# Table of density of states near the Fermi level, Fermi velocity and density for crystals of three elements

The following table gives calculated values of density of states near the Fermi level, Fermi velocity and density for 9 crystals of three elements. All calculations used rMS-RPBEl and were run in VASP 6.6.1.

```
crystal	DOS within 0.2 eV of the Fermi level (states/eV per atom)	mean Fermi velocity (×10⁵ m/s)	density (g/cm³)
ZrNbN2 (P4/mmm)	0.44	8.4	7.73
HfInCu2 (Heusler)	0.32	7.5	10.91
YInCu2 (Heusler)	0.34	7.0	7.59
SrCuO2 (P4/mmm)	0.18	6.9	5.53
CaCuO2 (P4/mmm)	0.18	6.8	4.61
TiAlCu2 (P4/mmm)	0.48	5.7	6.10
TiAlAg2 (P4/mmm)	0.54	5.4	7.22
FeNiPt2 (P4/mmm)	0.66	4.1	15.69
TiAlPt2 (P4/mmm)	0.63	3.9	13.10
```

Crystals with a higher density tend to have a higher density of states near the Fermi level as well. Compare HfInCu2 and TiAlCu2: the density is 10.91 g/cm³ for HfInCu2 and 6.10 g/cm³ for TiAlCu2, so HfInCu2 has the higher density. Its density of states near the Fermi level, however, is lower: 0.32 states/eV per atom against 0.48 states/eV per atom.

A further exception is ZrNbN2. Its density is higher than that of TiAlAg2 (7.73 g/cm³ against 7.22 g/cm³), yet its density of states near the Fermi level is lower (0.44 states/eV per atom against 0.54 states/eV per atom). Averaged over the 5 crystals that contain copper, the density is 6.95 g/cm³, compared with 10.94 g/cm³ for the remaining crystals.